This table holds calculated volume per atom, net spin moment per atom and degree of spin polarisation near the Fermi level for 10 crystals that contain nickel. The method was PBEsol, and the program was VASP 6.6.1.

```
crystal             volume per atom (Å³)  net moment per atom (μB)  degree of spin polarisation (%)
LiNiO2 (P-4m2)                       9.8                      0.15                             34.0
Mn3Fe4Ni (C2/m)                     10.8                      1.60                             14.9
AlCoNi2 (R-3m)                      11.2                      0.53                             43.8
Ni2Cu2Rh (I4/mmm)                   11.5                      0.27                             51.5
Fe2Co2NiPt (Amm2)                   11.6                      1.59                             51.2
Ni2Pd (Immm)                        11.9                      0.55                             80.6
Al2CoNi (P2/m)                      12.1                      0.15                             29.4
MnFe2Ni2Pt3 (Cmmm)                  12.8                      1.43                             32.5
PrFeNi4 (P-6m2)                     13.2                      0.73                             40.3
MnNi2Hg (Heusler)                   13.3                      1.11                             39.9
```

The table shows no clear tendency connecting net spin moment per atom with volume per atom. The net spin moment per atom averages 1.34 μB among the 4 crystals that contain iron and 0.46 μB among the rest.